### Entropy at 298 K, bulk modulus, heat capacity at 300 K and Grüneisen parameter for a set of crystals that contain zinc

The table below lists the entropy at 298 K, bulk modulus, heat capacity at 300 K and Grüneisen parameter of 12 crystals that contain zinc, all calculated with PET-OMAD-S in UPET.

<table>
<tr><th>crystal</th><th>structure</th><th>entropy at 298 K (J/(K·mol of atoms))</th><th>bulk modulus (GPa)</th><th>isobaric heat capacity at 300 K (J/(K·mol of atoms))</th><th>Grüneisen parameter at 300 K</th></tr>
<tr><td>ZnSiO3</td><td>R-3</td><td>14.5</td><td>200.9</td><td>17.10</td><td>1.55</td></tr>
<tr><td>LiZnN</td><td>half-Heusler</td><td>18.0</td><td>123.3</td><td>19.48</td><td>1.54</td></tr>
<tr><td>ZnAlRh2</td><td>P4/mmm</td><td>28.3</td><td>191.4</td><td>23.30</td><td>1.96</td></tr>
<tr><td>ZnNiCu2</td><td>P4/mmm</td><td>30.8</td><td>158.4</td><td>24.02</td><td>2.01</td></tr>
<tr><td>Zn3CdS4</td><td>P-43m</td><td>31.1</td><td>71.3</td><td>22.78</td><td>0.70</td></tr>
<tr><td>Li2ZnCdAs2</td><td>P-4m2</td><td>32.5</td><td>53.5</td><td>23.61</td><td>1.49</td></tr>
<tr><td>TiZnIr2</td><td>P4/mmm</td><td>33.1</td><td>229.6</td><td>23.97</td><td>2.35</td></tr>
<tr><td>YZn5</td><td>P6/mmm</td><td>36.9</td><td>88.2</td><td>24.67</td><td>1.97</td></tr>
<tr><td>Mg3ZnTe4</td><td>P-43m</td><td>39.8</td><td>37.4</td><td>23.69</td><td>0.49</td></tr>
<tr><td>Y2ZnCu</td><td>Heusler</td><td>43.2</td><td>66.8</td><td>24.74</td><td>1.39</td></tr>
<tr><td>LuZn</td><td>CsCl type</td><td>44.6</td><td>73.6</td><td>24.85</td><td>1.52</td></tr>
<tr><td>ZnCd2Te3</td><td>I-4m2</td><td>45.2</td><td>42.7</td><td>24.31</td><td>0.50</td></tr>
</table>

For the Grüneisen parameter, the extremes are TiZnIr2 (2.35) and Mg3ZnTe4 (0.49), the former being the largest and the latter the smallest. As a general trend, a crystal with a higher bulk modulus tends to have a larger Grüneisen parameter too. Compare ZnSiO3 with ZnNiCu2. The bulk modulus is 200.9 GPa for ZnSiO3 and 158.4 GPa for ZnNiCu2, so ZnSiO3 has the higher bulk modulus, but its Grüneisen parameter is smaller: 1.55 against 2.01. If we separate out the 3 crystals that contain cadmium, their mean Grüneisen parameter comes to 0.90, compared with 1.64 for the rest.